# Table of densities for crystals of two elements

For 17 crystals of two elements we calculated the densities with PBEsol+D3, using Quantum ESPRESSO 7.5, and the results are collected in the following table. Unlike the other columns, the mean atomic mass is not calculated here but taken from the formula.

| crystal | density (g/cm³) | mean atomic mass (u) |
|---|---|---|
| LiF (rock salt) | 2.76 | 12.97 |
| TiAl3 (I4/mmm) | 3.52 | 32.20 |
| BN (zinc blende) | 3.52 | 12.41 |
| SiTe2 (CdI2 type) | 5.99 | 94.43 |
| SnO (P4/nmm) | 6.70 | 67.35 |
| TlBr (CsCl type) | 7.91 | 142.14 |
| MoGe2 (I4/mmm) | 9.18 | 80.40 |
| PbO (P4/nmm) | 9.68 | 111.60 |
| PtSe2 (CdI2 type) | 10.39 | 117.67 |
| PtTe (R-3m) | 12.41 | 161.34 |
| WMo (Cmmm) | 15.23 | 139.90 |
| TaRu (P4/mmm) | 15.36 | 141.01 |
| AgAu (WC type) | 15.40 | 152.42 |
| CuPt (R-3m) | 16.52 | 129.31 |
| NiPt (P4/mmm) | 16.72 | 126.89 |
| PdPt (R-3m) | 17.34 | 150.75 |
| MnPt3 (Cu3Au type) | 18.73 | 160.04 |

Crystals with a higher mean atomic mass mostly have a higher density as well. The tendency does not hold everywhere. Compare PtTe and NiPt: the mean atomic mass is 161.34 u for PtTe and 126.89 u for NiPt, while the density is 12.41 g/cm³ for PtTe and 16.72 g/cm³ for NiPt, so the density of PtTe is lower. The atoms of PtTe are heavier on average, yet each takes up 21.59 Å³, compared with 12.60 Å³ for NiPt. Density is the mean atomic mass divided by the volume per atom, and here the difference in volume is large enough to make PtTe the less dense crystal.